For 10 crystals that contain silicon, the formation energy and mean nearest-neighbour distance were computed with PBEsol, using VASP. The results are given in the table.

| crystal | formation energy (eV/atom) | mean nearest-neighbour distance (Å) |
|---|---|---|
| Si3C7 (R3m) | 0.3452 | 1.64 |
| V6SiGe (Pm-3) | −0.4539 | 2.36 |
| HfTi2Ni2Si3 (Pm) | −0.5197 | 2.37 |
| Ti2Ni2SiSn (Pmn2_1) | −0.6325 | 2.41 |
| TiTaSi2 (Pmc2_1) | −0.6826 | 2.48 |
| HfNb3Si4 (Pm) | −0.6960 | 2.51 |
| Zr2PdPtSi4 (Pm) | −0.7694 | 2.57 |
| WSi2GeO8 (C2/m) | −2.1723 | 1.82 |
| CaLiSiHO4 (P2_1) | −2.5758 | 1.58 |
| YScSi2O7 (C2/m) | −3.3081 | 1.73 |

The formation energy ranges from −3.3081 eV/atom for YScSi2O7 to 0.3452 eV/atom for Si3C7. For this set of crystals, the mean nearest-neighbour distance does not follow the formation energy in any obvious way. Of the crystals in the table, 3 contain oxygen. Their mean formation energy is −2.6854 eV/atom, while the others average −0.4870 eV/atom.